Films with (0001) faces compared by density of states near the Fermi level and work function

PySCF 2.15.1 calculations with LDA gave the density of states near the Fermi level and work function of the 18 films with (0001) faces in the table. Structures were relaxed beforehand with PBEsol.

| crystal | crystal structure | film | DOS within 0.2 eV of the Fermi level (states/eV per atom) | work function (eV) |
|---|---|---|---|---|
| Pd(0001) | hcp | 6.8 Å | 2.30 | 5.78 |
| Ni(0001) | – | 12 Å, Ni at the surface | 1.99 | 5.34 |
| Pd2Rh3(0001) | – | 11 Å, Pd at the surface | 1.93 | 5.33 |
| Rh(0001) | – | 11 Å, Rh at the surface | 1.65 | 5.68 |
| Ni2Au(0001) | – | 12 Å, Au at the surface | 1.44 | 5.53 |
| Ti(0001) | hcp | 11.5 Å | 1.43 | 4.51 |
| Fe3Ru2(0001) | – | 10 Å, Ru at the surface | 1.17 | 5.73 |
| CdMo6Sn(0001) | – | 9 Å, Cd at the surface | 0.90 | 5.38 |
| TaSi2(0001) | P6_222 | 10.9 Å | 0.69 | 4.57 |
| SnSb3(0001) | – | 15 Å, Sn at the surface | 0.69 | 4.81 |
| GaInAu2Sn(0001) | – | 13 Å, Sn at the surface | 0.55 | 4.36 |
| Cu2Sn3(0001) | – | 13 Å, Sn at the surface | 0.51 | 4.36 |
| Mo3Sn(0001) | – | 9 Å, Sn at the surface | 0.48 | 5.08 |
| GaInAu2Ge(0001) | – | 13 Å, Ge at the surface | 0.44 | 4.50 |
| AlGaInAu2(0001) | – | 13 Å, Al at the surface | 0.37 | 4.25 |
| Ga2InAu2(0001) | – | 13 Å, Ga at the surface | 0.35 | 4.35 |
| Li5In4(0001) | – | 9 Å, Li at the surface | 0.28 | 3.04 |
| Sb(0001) | R-3m | 14.7 Å | 0.12 | 4.50 |

No crystal in the table exceeds Pd(0001) in density of states near the Fermi level (2.30 states/eV per atom), and none falls below Sb(0001) (0.12 states/eV per atom). In this table, a larger work function usually comes with a higher density of states near the Fermi level. The tendency fails for Fe3Ru2(0001) compared with Ni(0001). Its work function is larger (5.73 eV against 5.34 eV), but its density of states near the Fermi level is lower (1.17 states/eV per atom against 1.99 states/eV per atom). Pd(0001) and Fe3Ru2(0001) have nearly the same work function (5.78 eV and 5.73 eV) but clearly different densities of states near the Fermi level (2.30 states/eV per atom and 1.17 states/eV per atom). If the table is split, the 5 crystals that contain indium come to a mean density of states near the Fermi level of 0.40 states/eV per atom, the rest to 1.18 states/eV per atom.